Calculated density of states near the Fermi level and mean nearest-neighbour distance of 18 films that contain magnesium are given below. Method: PBEsol. Program: GPAW.

\begin{tabular}{lrrrr}
\hline
crystal & crystal structure & film & DOS within 0.2 eV of the Fermi level (states/eV per atom) & mean nearest-neighbour distance (Å) \\
\hline
Ba2Mg(101) & I4/mcm & 8.4 Å & 1.674 & 3.5587 \\
MgSc2Al(110) & Heusler & 4.9 Å & 1.518 & 2.9266 \\
LaMgTi2(111) & – & 9 Å, Ti at the surface & 1.411 & 2.9398 \\
MgTi(110) & CsCl type & 9.4 Å & 1.388 & 2.7550 \\
Mg3Sc(111) & – & 8 Å, Mg at the surface & 1.000 & 3.1337 \\
MgPd3(111) & Cu3Au type & 9.0 Å & 0.919 & 2.7394 \\
MgScAg2(110) & – & 10 Å, Mg at the surface & 0.595 & 2.8557 \\
BaMgGe(100) & P4/nmm & 6.9 Å & 0.521 & 2.9385 \\
MgIn2(0001) & – & 7 Å, In at the surface & 0.503 & 2.9604 \\
Li5Mg(10-10) & P-62m & 18.3 Å & 0.500 & 3.0069 \\
LiMgGa4Ir2(110) & – & 8 Å, Mg at the surface & 0.464 & 2.5828 \\
Mg3Ni2O5(110) & – & 7 Å, Ni at the surface & 0.464 & 2.0202 \\
LiMgPdSn(110) & F-43m & 4.5 Å & 0.444 & 2.6877 \\
MgZn2(001) & C2/c & 4.8 Å & 0.442 & 2.7265 \\
Ca2MgAgSi2(11-20) & – & 9 Å, Ag at the surface & 0.429 & 2.6979 \\
Mg2CuAu(110) & – & 9 Å, Cu at the surface & 0.401 & 2.6963 \\
Ca6Mg4N5(11-20) & – & 9 Å, Mg at the surface & 0.357 & 2.1469 \\
MgCuAs(001) & P4/nmm & 12.5 Å & 0.084 & 2.5981 \\
\hline
\end{tabular}

Density of states near the Fermi level ranges from 0.084 states/eV per atom for MgCuAs(001) to 1.674 states/eV per atom for Ba2Mg(101). Density of states near the Fermi level and mean nearest-neighbour distance tend to rise together: where density of states near the Fermi level is higher, mean nearest-neighbour distance is mostly larger. The tendency does not hold for MgTi(110) and Li5Mg(10-10). Although the density of states near the Fermi level of MgTi(110) (1.388 states/eV per atom) is higher than that of Li5Mg(10-10) (0.500 states/eV per atom), its mean nearest-neighbour distance (2.7550 Å) is smaller than that of Li5Mg(10-10) (3.0069 Å).